The table below lists the maximum gap near the Fermi level and substitution energy of 16 titanium-doped crystals, which I calculated with PBE in Quantum ESPRESSO 7.5.

| crystal | crystal structure | defect | max. gap near the Fermi level (eV) | substitution energy (eV) |
|---|---|---|---|---|
| TaNbO5 | Pm | Ti-doped, cell of 28 atoms | 1.856 | 1.1 |
| YAl2N3 | P-3m1 | Ti-doped, cell of 24 atoms | 0.346 | −1.1 |
| LuTaO4 | P2/c | Ti-doped, cell of 24 atoms | 3.814 | 2.5 |
| SnO2 | Cmmm | Ti-doped, −2.4% biaxial strain in the (110) plane, cell of 24 atoms | 1.573 | −4.2 |
| K2TaNbO6 | R3m | Ti-doped, cell of 40 atoms | 2.136 | 1.4 |
| Sc2Si2O7 | C2/m | Ti-doped, cell of 33 atoms | 3.370 | 2.4 |
| MgTa2O6 | P4_2/mnm | Ti-doped, cell of 36 atoms | 2.732 | 2.0 |
| AlGa3In2N6 | P3m1 | Ti-doped, cell of 48 atoms | 0.489 | 0.3 |
| ScAlCl6 | R-3 | Ti-doped, cell of 32 atoms | 2.198 | −0.5 |
| Al2GaN3 | Cm | Ti-doped, cell of 36 atoms | 3.278 | −0.4 |
| GaIn3O6 | R3 | Ti-doped, cell of 40 atoms | 1.294 | −3.0 |
| Al3InN4 | Pm-3m | Ti-doped, cell of 32 atoms | 1.871 | −4.2 |
| NaLiNb2O6 | R3 | Ti-doped, cell of 40 atoms | 3.034 | 1.7 |
| Li2TaNbO6 | R3 | Ti-doped, cell of 40 atoms | 3.372 | 2.4 |
| YScInN3 | I4mm | Ti-doped, cell of 30 atoms | 0.626 | 1.1 |
| AlF3 | ReO3 type | Ti-doped, cell of 32 atoms | 4.962 | 1.2 |

Similar maximum gap near the Fermi level does not mean similar substitution energy here: Ti-doped TaNbO5 (1.856 eV, 1.1 eV) and Ti-doped Al3InN4 (1.871 eV, −4.2 eV). As a rule in this table, a larger maximum gap near the Fermi level goes together with a higher substitution energy.

An exception is Ti-doped Al3InN4: its maximum gap near the Fermi level is larger than that of Ti-doped AlGa3In2N6 (1.871 eV against 0.489 eV), yet its substitution energy is lower (−4.2 eV against 0.3 eV). Averaged over the 5 crystals that contain tantalum, the substitution energy is 1.9 eV. For the rest it is −0.6 eV. For these energies the defects are neutral, and atoms are added or removed by exchange with the pure elements.